For 8 point defects in crystals that contain carbon, the maximum gap near the Fermi level, distance to the site's neighbours and change in volume per atom given below were calculated with PBE, using the unnamed code.

```
crystal  crystal structure                                                                 defect  max. gap near the Fermi level (eV)  mean distance to neighbours (Å)  change in volume (%)
KCaCO3F              P-6m2                                             Na-doped, cell of 28 atoms                               4.344                             2.80                -2.359
SiC                 P6_3mc                                              N-doped, cell of 32 atoms                               1.438                             1.93                -0.492
HfSiC2                  Cm  Sc-doped, −1.5% biaxial strain in the (11-20) plane, cell of 32 atoms                               1.032                             2.15                -0.161
SnC                 P6_3mc                                              B-doped, cell of 36 atoms                               0.478                             2.23                 0.792
Si4SnC5                R3m                                             Sb-doped, cell of 70 atoms                               0.965                             2.13                 1.298
Si5GeC4                I-4                                             In-doped, cell of 40 atoms                               0.858                             2.23                 2.410
HfC                 P6_3mc                                              P-doped, cell of 32 atoms                               0.558                             2.47                 2.574
TiSiC2                  Cm                                              P-doped, cell of 40 atoms                               0.619                             2.27                 2.696
```

In this table the change in volume per atom and the distance to the site's neighbours show no clear relation. Among the crystals, the 5 that contain silicon average 2.14 Å in distance to the site's neighbours, against 2.50 Å for the remainder.